The following values of ionisation energy and electron affinity were calculated for 11 single layers that contain sulfur with PBE0@PBE, using GPAW 26.7.0. Prior to these calculations, the structures were relaxed with PBE.

```
crystal    ionisation energy (eV)  electron affinity (eV)
Al2SeS                      6.110                     2.9
Ga2SeS                      6.313                     3.1
In2SeS                      6.357                     3.2
Al2GaSe2S                   6.804                     3.3
WMoS4                       6.420                     3.4
GaInS2                      7.194                     3.8
InS                         7.216                     4.1
MgSbS3                      7.304                     4.2
Hf2Se3S                     6.506                     4.4
ZrS2                        7.354                     4.5
Sb2SeS2                     6.556                     4.7
```

- The ionisation energy ranges from 6.110 eV for Al2SeS to 7.354 eV for ZrS2.
- As a rule, though with exceptions, the crystals with a larger electron affinity also have a higher ionisation energy.
- The tendency does not hold for Hf2Se3S and GaInS2. The electron affinity of Hf2Se3S is larger, 4.4 eV against 3.8 eV, but its ionisation energy, 6.506 eV, is lower than that of GaInS2, 7.194 eV.
- The mean ionisation energy is 6.441 eV among the 6 crystals that contain selenium and 7.098 eV among the others.